PBEsol calculations in the unnamed code give the densities shown below for 9 crystals that contain germanium. The mean atomic mass is taken from the formula rather than computed.

| crystal | structure | mean atomic mass (u) | density (g/cm³) |
|---|---|---|---|
| Si7Ge | P-42m | 34 | 2.7 |
| SiGe3 | Cm | 61 | 4.6 |
| GeS | GeS type | 52 | 4.7 |
| Ge15Sn | F-43m | 76 | 5.3 |
| GeSe2 | P2_1/c | 77 | 5.6 |
| MnGe | P2_13 | 64 | 8.3 |
| NiGe | R-3m | 66 | 8.5 |
| TaGe2 | fluorite | 109 | 9.1 |
| AuGe | CsCl type | 135 | 12.5 |

A higher density mostly goes with a higher mean atomic mass. An exception: MnGe has the higher density (8.3 g/cm³ against 5.3 g/cm³ for Ge15Sn) but a lower mean atomic mass (64 u against 76 u). A larger volume per atom, 23.6 Å³ against 12.8 Å³, makes Ge15Sn less dense than MnGe, even though its atoms are heavier. The highest density belongs to AuGe (12.5 g/cm³), the lowest to Si7Ge (2.7 g/cm³).